**Calculated formation energy and minimum optical phonon frequency for crystals that contain lead**

Calculations with LDA in SIESTA 5.4.2 gave the formation energy and minimum optical phonon frequency of 9 crystals that contain lead shown in the table.

```
crystal	formation energy (eV/atom)	min. optical phonon at Γ (cm⁻¹)
ZnPbS2 (P-6m2)	-0.36	-106.63
MgPbS2 (P3m1)	-0.91	16.73
CaPb2Bi2 (P-3m1)	-0.25	27.70
GePbAs2 (I-42d)	0.13	34.62
GePbAs2 (R3m)	0.16	36.15
CdPbTeSe (R3m)	-0.41	67.67
MgPbSeC (R3m)	0.64	75.42
GePbC2 (P-4m2)	1.10	134.09
SiPbC2 (P-4m2)	0.79	194.67
```

Formation energy: maximum 1.10 eV/atom for GePbC2, minimum -0.91 eV/atom for MgPbS2. Formation energy and minimum optical phonon frequency tend to rise together across the table. CaPb2Bi2 departs from the tendency relative to CdPbTeSe: formation energy -0.25 eV/atom against -0.41 eV/atom, minimum optical phonon frequency 27.70 cm⁻¹ against 67.67 cm⁻¹. Its minimum optical phonon frequency is thus lower although its formation energy is higher. Crystals that contain carbon (3 entries) have a mean formation energy of 0.84 eV/atom, the others one of -0.27 eV/atom. Where the phonon table shows a negative frequency, the frequency is imaginary, and the structure is not stable in this form.